# Computed density of states near the Fermi level and surface energy of films that contain lanthanum

The table lists the density of states near the Fermi level and surface energy of 8 films that contain lanthanum. All values were calculated with PBE in Quantum ESPRESSO 7.5.

| crystal | crystal structure | film | DOS within 0.2 eV of the Fermi level (states/eV per atom) | surface energy (J/m²) |
|---|---|---|---|---|
| LaB6(110) | Pm-3m | 8.8 Å | 0.313 | 2.8 |
| LaB5P(110) | P4mm | 8.9 Å | 0.297 | 1.9 |
| LaIr2Si2(100) | I4/mmm | 4.1 Å | 0.708 | 1.8 |
| LaMnSi(100) | P4/nmm | 8.0 Å | 1.006 | 1.2 |
| LaY(11-20) | P3m1 | 5.5 Å | 2.376 | 0.9 |
| LaScH4(11-20) | R-3m | 5.5 Å | 0.402 | 0.8 |
| La3Y(0001) | P6_3/mmc | 6.0 Å | 1.903 | 0.7 |
| BaLaBi(010) | Imm2 | 7.8 Å | 1.264 | 0.4 |

At the two ends of the range of density of states near the Fermi level stood LaY(11-20) with 2.376 states/eV per atom and LaB5P(110) with 0.297 states/eV per atom. Where the surface energy was higher, the density of states near the Fermi level was mostly lower. Not every pair followed it. LaMnSi(100) had a higher surface energy than LaScH4(11-20) (1.2 J/m² against 0.8 J/m²), but a density of states near the Fermi level of 1.006 states/eV per atom, which was higher than the 0.402 states/eV per atom of LaScH4(11-20).